Computed values of estimated Vickers hardness and lattice parameter a in crystals of space group P3m1 that contain tin

This table covers 11 crystals of space group P3m1 that contain tin. For each crystal it gives estimated Vickers hardness and lattice parameter a. The values come from PET-OMAD-S calculations run in UPET 0.3.1.

| crystal | estimated Vickers hardness (GPa) | a (Å) |
|---|---|---|
| GeSn4C | 2.6 | 4.08 |
| SiSn | 4.2 | 4.23 |
| GeSn2C | 4.8 | 3.86 |
| SiSn7 | 2.9 | 4.50 |
| SiGe4Sn | 4.9 | 4.07 |
| Ge11Sn | 5.2 | 4.05 |
| Ge5Sn7 | 3.0 | 4.35 |
| Si7Sn | 6.1 | 3.91 |
| SiGe3Sn2 | 4.5 | 4.18 |
| Si2Sn | 5.0 | 4.08 |
| SiGe7Sn4 | 4.1 | 4.17 |

The data show an inverse tendency. A higher estimated Vickers hardness generally comes with a smaller lattice parameter a. SiSn and GeSn4C are an example of an exception. Although the estimated Vickers hardness of SiSn is higher, at 4.2 GPa against 2.6 GPa, its lattice parameter a is larger, at 4.23 Å against 4.08 Å.